Listed here are 10 point defects in crystals that contain cobalt with their maximum atomic spin moment and density of states near the Fermi level. The values were calculated with r2SCAN+rVV10, using VASP 6.6.1. The crystal structures had previously been relaxed with PBE.

\begin{tabular}{lrrrr}
\hline
crystal & crystal structure & defect & max. spin moment of an atom (μB) & DOS within 0.4 eV of the Fermi level (states/eV per atom) \\
\hline
Fe2Co3 & I4/mmm & 25\% Zn & 2.96 & 0.57 \\
Fe3Co & P4/mmm & 25\% Pd & 2.92 & 0.47 \\
Co9S8 & Fm-3m & Co-on-S antisite (4-fold site), cell of 34 atoms & 2.16 & 0.44 \\
GaCo & CsCl type & Ru-doped, cell of 32 atoms & 1.67 & 0.48 \\
TiCo6Mo & P-6m2 & Ti-on-Co antisite (site 2 of 2), cell of 24 atoms & 0.99 & 0.84 \\
TaCo6W & P-6m2 & 16.7\% Ni & 0.90 & 0.61 \\
Al3Co2Ni & P-3m1 & Ni vacancy, cell of 35 atoms & 0.88 & 0.37 \\
TaCo6Mo & P4/mmm & Co vacancy (next to 8 Co and 4 Mo), cell of 31 atoms & 0.87 & 0.63 \\
CaCo2As2 & I4/mmm & 25\% Ge & 0.74 & 0.55 \\
Al6Co5Ru & P4/mmm & Al-on-Co antisite (site 2 of 3), cell of 24 atoms & 0.73 & 0.33 \\
\hline
\end{tabular}

Across the table, the density of states near the Fermi level does not follow the maximum atomic spin moment in any evident way. In this table the highest density of states near the Fermi level belongs to the Ti-on-Co antisite in TiCo6Mo (0.84 states/eV per atom) and the lowest to the Al-on-Co antisite in Al6Co5Ru (0.33 states/eV per atom).